Volume per atom, density and density of states near the Fermi level for a set of crystals of two elements

Here we compare 7 crystals of two elements. For each one the table gives the volume per atom, density and density of states near the Fermi level. The values come from RPBE calculations in ABINIT.

```
crystal,structure,volume per atom (Å³),density (g/cm³),DOS within 0.2 eV of the Fermi level (states/eV per atom)
TiB2,P6/mmm,8.7,4.4,0.1
NbIr3,Cu3Au type,15.2,18.2,0.4
TaIr3,Cu3Au type,15.3,20.6,0.4
HfIr3,Cu3Au type,15.8,19.9,0.7
ZrIr3,Cu3Au type,15.9,17.4,0.7
TiAl,WC type,17.1,3.6,1.3
RhTe2,CdI2 type,26.2,7.6,0.6
```

TiB2 shows the lowest density of states near the Fermi level, 0.1 states/eV per atom. TiAl shows the highest, 1.3 states/eV per atom. The volume per atom and the density of states near the Fermi level tend to rise together. A larger volume per atom usually goes with a higher density of states near the Fermi level. An exception is RhTe2 against HfIr3: RhTe2 has the larger volume per atom of the two (26.2 Å³ against 15.8 Å³), yet its density of states near the Fermi level of 0.6 states/eV per atom is lower than that of HfIr3 (0.7 states/eV per atom).